**Table of distance to the site's neighbours, change in volume per atom and substitution energy for iodine-doped crystals**

For 16 iodine-doped crystals, I ran PBEsol calculations in VASP and collected the distance to the site's neighbours, change in volume per atom and substitution energy in the table below.

```
crystal       crystal structure                     defect  mean distance to neighbours (Å)  change in volume (%)  substitution energy (eV)
Cd3Te2Se                   P3m1  I-doped, cell of 36 atoms                             3.06                  2.45                     0.597
MgHgTeSe                    R3m  I-doped, cell of 32 atoms                             3.05                  1.43                    -0.069
AgBiTe2                    R-3m  I-doped, cell of 28 atoms                             3.17                  0.88                    -0.194
Mg4Te2SeS                  Amm2  I-doped, cell of 32 atoms                             3.01                  3.78                     1.875
Cd3TeS2                  Cmc2_1  I-doped, cell of 36 atoms                             3.03                  1.42                     0.470
Ga2TeSO                    Imm2  I-doped, cell of 30 atoms                             2.70                  2.02                     0.904
MgCdS2                   P4/mmm  I-doped, cell of 32 atoms                             2.90                  3.29                     1.289
Na3AsSe3                  P2_13  I-doped, cell of 28 atoms                             3.03                  2.38                    -0.043
CaBr2                      Pnnm  I-doped, cell of 24 atoms                             3.06                  1.68                     0.645
PbBrF                    P4/nmm  I-doped, cell of 24 atoms                             3.48                  2.35                     0.539
BeCd2Te3                   P3m1  I-doped, cell of 24 atoms                             3.29                  3.16                     0.683
SbAs3Te5Se                   P1  I-doped, cell of 30 atoms                             3.14                  0.73                    -0.082
Pb2TeS                   P4/mmm  I-doped, cell of 32 atoms                             3.19                  0.53                    -0.001
Zn2TeSe                      P2  I-doped, cell of 24 atoms                             2.95                  0.37                     0.408
Bi2Sb2Te3Se3               C2/m  I-doped, cell of 30 atoms                             3.19                  2.53                     0.140
GeSb2Te4                   R-3m  I-doped, cell of 28 atoms                             3.25                  1.35                    -0.438
```

The extremes of the change in volume per atom are I-doped Mg4Te2SeS at 3.78 % and I-doped Zn2TeSe at 0.37 %. There is a tendency for the change in volume per atom to be larger where the substitution energy is higher. An exception to this is I-doped CaBr2 compared with I-doped Bi2Sb2Te3Se3. Its substitution energy is higher (0.645 eV against 0.140 eV), and still its change in volume per atom (1.68 %) is smaller than that of I-doped Bi2Sb2Te3Se3 (2.53 %). The same happens with I-doped Cd3TeS2 and I-doped Na3AsSe3. Although I-doped Cd3TeS2 has the higher substitution energy, 0.470 eV against -0.043 eV, its change in volume per atom of 1.42 % is smaller than that of I-doped Na3AsSe3, which is 2.38 %.

Only neutral defects are considered, with the pure elements as the source and sink of atoms.